Calculated maximum atomic spin moment and maximum gap near the Fermi level for 8 point defects in crystals that contain tantalum (HSE06, VASP 6.6.1). These calculations use geometries relaxed earlier with r2SCAN.

| crystal | crystal structure | defect | max. spin moment of an atom (μB) | max. gap near the Fermi level (eV) |
|---|---|---|---|---|
| SrTa2O6 | P4/mmm | Sr interstitial, cell of 37 atoms | 0.000 | 3.76 |
| YTaO4 | P2/c | Sn-doped, cell of 24 atoms | 0.311 | 4.87 |
| TaInO4 | P2/c | Ge-doped, cell of 24 atoms | 0.369 | 3.72 |
| LiTaO3 | R3c | In-doped, cell of 40 atoms | 0.500 | 3.44 |
| TaNbO5 | P2_1/m | 5% N | 0.570 | 1.76 |
| Ba2TaBiO6 | R-3 | W-doped, cell of 40 atoms | 0.731 | 1.61 |
| Y2TaNbO8 | C2 | Nb-on-Y antisite (site 1 of 2), cell of 24 atoms | 1.642 | 2.87 |
| Ta3N5 | Cmcm | Ru-doped, cell of 48 atoms | 1.980 | 1.40 |

In crystals whose maximum gap near the Fermi level is larger, the maximum atomic spin moment is mostly smaller. Against the trend, Sn-doped YTaO4 has a maximum atomic spin moment of 0.311 μB, larger than the 0.000 μB of the Sr interstitial in SrTa2O6, even though its maximum gap near the Fermi level of 4.87 eV is larger than the 3.76 eV of the Sr interstitial in SrTa2O6. The largest maximum gap near the Fermi level in the table is that of Sn-doped YTaO4 (4.87 eV), the smallest that of Ru-doped Ta3N5 (1.40 eV).